### Calculated maximum zone-centre phonon frequency without LO shift, mean nearest-neighbour distance and formation energy across crystals that contain tungsten

Using r2SCAN in VASP, we calculated the maximum zone-centre phonon frequency without LO shift, mean nearest-neighbour distance and formation energy of 15 crystals that contain tungsten, and the results are listed below.

| crystal | structure | max. phonon at Γ, no LO shift (cm⁻¹) | mean nearest-neighbour distance (Å) | formation energy (eV/atom) |
|---|---|---|---|---|
| AlWO4 | Cmmm | 891.1 | 1.90 | -2.69 |
| WO3 | P4/ncc | 1077.6 | 1.83 | -2.31 |
| TaWN2 | P-6m2 | 553.8 | 2.21 | -0.73 |
| Hf2WC3 | I4/mmm | 694.6 | 2.22 | -0.72 |
| AlWS4 | Cmmm | 442.8 | 2.35 | -0.67 |
| HfWC | P3m1 | 650.9 | 2.19 | -0.51 |
| WP | WC type | 404.5 | 2.46 | -0.41 |
| WMo3N4 | P-6m2 | 595.0 | 2.16 | -0.38 |
| TaNbW2 | F-43m | 235.6 | 2.79 | -0.07 |
| NbW | Cmmm | 230.5 | 2.79 | -0.05 |
| Nb3W2 | Fmmm | 212.7 | 2.76 | -0.03 |
| WMo2 | Fmmm | 240.1 | 2.74 | 0.00 |
| HfW | CsCl type | 161.0 | 2.87 | 0.22 |
| CoW | CsCl type | 224.5 | 2.60 | 0.27 |
| WSn2 | P6_222 | 213.6 | 2.90 | 0.57 |

Of all entries, WO3 has the highest maximum zone-centre phonon frequency without LO shift at 1077.6 cm⁻¹, and HfW has the lowest maximum zone-centre phonon frequency without LO shift at 161.0 cm⁻¹. There is a general tendency for the maximum zone-centre phonon frequency without LO shift to be lower in crystals whose mean nearest-neighbour distance is larger. Exceptions exist. For Hf2WC3, the mean nearest-neighbour distance is 2.22 Å and the maximum zone-centre phonon frequency without LO shift 694.6 cm⁻¹, for WMo3N4 they are 2.16 Å and 595.0 cm⁻¹, so the mean nearest-neighbour distance of Hf2WC3 is larger while its maximum zone-centre phonon frequency without LO shift is higher. A further exception is TaNbW2 compared with CoW. Its mean nearest-neighbour distance is larger, 2.79 Å against 2.60 Å, but its maximum zone-centre phonon frequency without LO shift of 235.6 cm⁻¹ is higher than the 224.5 cm⁻¹ of CoW. On average, the maximum zone-centre phonon frequency without LO shift is 226.3 cm⁻¹ for the 3 crystals that contain niobium, and 512.5 cm⁻¹ for the others.